For 10 crystals that contain cadmium, the table shows the Debye temperature and elastic constant C13. These were obtained from vdW-DF-cx calculations in SIESTA 5.4.2. The mean atomic mass follows directly from the formula. No calculation is needed for it.

| crystal | structure | elastic Debye temperature (K) | mean atomic mass (u) | C13 (GPa) |
|---|---|---|---|---|
| In2CdSiAs4 | I-42m | 249.74 | 83.73 | 45.6 |
| CdSn2Se2S | P3m1 | 240.91 | 89.97 | 49.3 |
| AlCdSbSe | R3m | 225.87 | 85.03 | 32.0 |
| CdS | P6_3mc | 207.30 | 72.23 | 51.3 |
| In2CdSe4 | I-4 | 186.25 | 93.99 | 30.5 |
| Cd2HgSeS2 | P3m1 | 166.96 | 94.75 | 41.2 |
| RbCdSb | P4/nmm | 163.66 | 106.55 | 15.5 |
| CdHgSeS | P3m1 | 154.92 | 106.01 | 48.6 |
| In2CdTe4 | I-4 | 151.84 | 121.78 | 20.4 |
| CsCdSb | P4/nmm | 141.27 | 122.36 | 14.1 |

The elastic constant C13 of CdS is 51.3 GPa, the highest in the table. The elastic constant C13 of CsCdSb is 14.1 GPa, the lowest. In most cases, a higher mean atomic mass goes with a lower elastic constant C13. Compare CdHgSeS with AlCdSbSe. The mean atomic mass is higher for CdHgSeS (106.01 u) than for AlCdSbSe (85.03 u). Still, the elastic constant C13 of CdHgSeS is higher, at 48.6 GPa against 32.0 GPa.